Calculated ionisation energy, electron affinity and band gap for films that contain silicon

I calculated the ionisation energy, electron affinity and band gap for 9 films that contain silicon with PBEsol, using SIESTA 5.4.2, and put the results in the table below. The crystal structures were relaxed beforehand with a different method, PBE.

| crystal | crystal structure | film | ionisation energy (eV) | electron affinity (eV) | band gap (eV) |
|---|---|---|---|---|---|
| ZnSiN2(11-20) | P3m1 | 10.7 Å | 5.0 | 4.1 | 0.991 |
| Si2N2O(010) | Cmc2_1 | 11.1 Å | 6.6 | 3.6 | 3.010 |
| MgSiP2(010) | Pna2_1 | 4.0 Å | 5.8 | 4.1 | 1.655 |
| Si2C(100) | Imm2 | 6.5 Å | 5.1 | 4.8 | 0.282 |
| SiGeO4(010) | P2_1/c | 8.7 Å | 8.3 | 5.7 | 2.630 |
| SnGeSiC(11-20) | R3m | 7.5 Å | 4.5 | 4.3 | 0.167 |
| SiO2(001) | P4_2/mnm | 4.0 Å | 7.1 | 5.4 | 1.737 |
| SiGe(010) | Imm2 | 17.8 Å, H-capped | 4.4 | 3.5 | 0.843 |
| Si2GeSn(11-20) | R3m | 6.2 Å, H-capped | 4.7 | 3.3 | 1.416 |

At the top end for ionisation energy is SiGeO4(010) with 8.3 eV. At the bottom is SiGe(010) with 4.4 eV. Crystals with a larger band gap mostly have a higher ionisation energy as well, though not in every case. A case that breaks the pattern is Si2GeSn(11-20). Its band gap is larger than that of Si2C(100) (1.416 eV vs. 0.282 eV), and still its ionisation energy is lower, 4.7 eV against 5.1 eV for Si2C(100). Taking the 3 crystals that contain oxygen as one group, their mean ionisation energy is 7.3 eV, while the other crystals average 4.9 eV.